A look at films with (001) faces through their density of states near the Fermi level and work function

For 7 films with (001) faces, we calculated the density of states near the Fermi level and work function with PBEsol, using GPAW. The results are collected in the table that follows. The atomic positions and cell shapes come from an earlier relaxation with r2SCAN, a different method from the one used for the values themselves.

| crystal | crystal structure | film | DOS within 0.2 eV of the Fermi level (states/eV per atom) | work function (eV) |
|---|---|---|---|---|
| MnAl12(001) | Im-3 | 11.1 Å | 0.399 | 4.0 |
| Ta8Au(001) | I4/mmm | 5.1 Å | 1.285 | 3.8 |
| PdSe2(001) | Pa-3 | 12.5 Å | 0.432 | 5.1 |
| YS(001) | rock salt | 16.4 Å | 0.401 | 2.5 |
| TiTa2C3(001) | Immm | 18.7 Å | 0.331 | 4.1 |
| VC(001) | rock salt | 16.5 Å | 0.568 | 4.4 |
| YSb(001) | rock salt | 15.3 Å | 0.120 | 4.1 |

The density of states near the Fermi level ranges from 0.120 states/eV per atom for YSb(001) up to 1.285 states/eV per atom for Ta8Au(001). Among these crystals, no consistent link between the work function and the density of states near the Fermi level stands out.